**Crystals that contain oxygen: volume per atom, density and band gap**

I calculated the volume per atom, density and band gap of 13 crystals that contain oxygen with r2SCAN in the unnamed plane-wave code, and the results are in the table below. The mean atomic mass needs no calculation of this kind, since it follows from the formula of each crystal. One limitation is that calculations of this kind can't tell whether all these crystals can be made. Some of them have only been described on paper.

```
crystal             volume per atom (Å³)  density (g/cm³)  mean atomic mass (u)  band gap (eV)
Pb2BiSb3S6O6 (P1)                 19.482             6.05                 70.95          0.840
Ba2LaTaO6 (R-3)                   16.197             7.08                 69.05          4.219
Ba2ZrPbO6 (Fm-3m)                 15.259             7.28                 66.91          2.789
ZrTiPb2O6 (I4/m)                  13.138             8.21                 64.95          2.468
ZnInTlO4 (R3m)                    13.603             7.82                 64.08          0.366
HfSnO4 (Cm)                       14.299             6.99                 60.20          3.325
Hf3TiO8 (P4/mmm)                  10.413             9.45                 59.28          1.759
BaSrZn2S2O2 (Amm2)                18.558             5.05                 56.48          2.810
Ba2RuBO6 (Fm-3m)                  11.414             7.02                 48.25          0.362
MgCdO2 (R-3m)                     11.175             6.27                 42.18          2.064
TiRuO4 (Cmmm)                     10.581             5.57                 35.49          0.000
CaGeO3 (R-3)                      11.578             4.61                 32.14          4.705
GeC2O6 (C2)                        8.917             3.99                 21.41          5.276
```

Looking down the columns, the crystals with the higher mean atomic mass usually also have the larger volume per atom. Compare ZrTiPb2O6 and BaSrZn2S2O2: the mean atomic mass is higher for ZrTiPb2O6 (64.95 u, against 56.48 u), but the volume per atom is smaller (13.138 Å³, against 18.558 Å³). Of Hf3TiO8 and CaGeO3, Hf3TiO8 has the higher mean atomic mass, 59.28 u to 32.14 u, and still its volume per atom (10.413 Å³) is smaller than that of CaGeO3 (11.578 Å³). So this pair breaks the tendency too.